For 7 crystals that contain tungsten, the mean nearest-neighbour distance and formation energy were calculated with rev-vdW-DF2. The calculations were done in VASP. The table shows the results. The mean atomic mass column was not calculated. It comes from the formula of each crystal.

```
crystal	structure	mean nearest-neighbour distance (Å)	mean atomic mass (u)	formation energy (eV/atom)
TiWTeSe3	P3m1	2.592	99	-0.6532
TaWS4	Pm	2.431	82	-1.0765
TaWSe2S2	Pm	2.486	98	-0.8536
WMoSe4	Amm2	2.542	99	-0.6165
WMoTeSe3	P3m1	2.578	107	-0.4897
HfWTeS3	P3m1	2.543	98	-0.9086
Re3WTe8	Imm2	2.696	147	0.1346
```

The mean nearest-neighbour distance ranges from 2.431 Å for TaWS4 to 2.696 Å for Re3WTe8. When the mean atomic mass is higher, the mean nearest-neighbour distance is usually larger too. Comparing WMoSe4 and HfWTeS3 shows an exception. The mean atomic mass is higher for WMoSe4 (99 u) than for HfWTeS3 (98 u). The mean nearest-neighbour distance, however, is smaller for WMoSe4 (2.542 Å) than for HfWTeS3 (2.543 Å).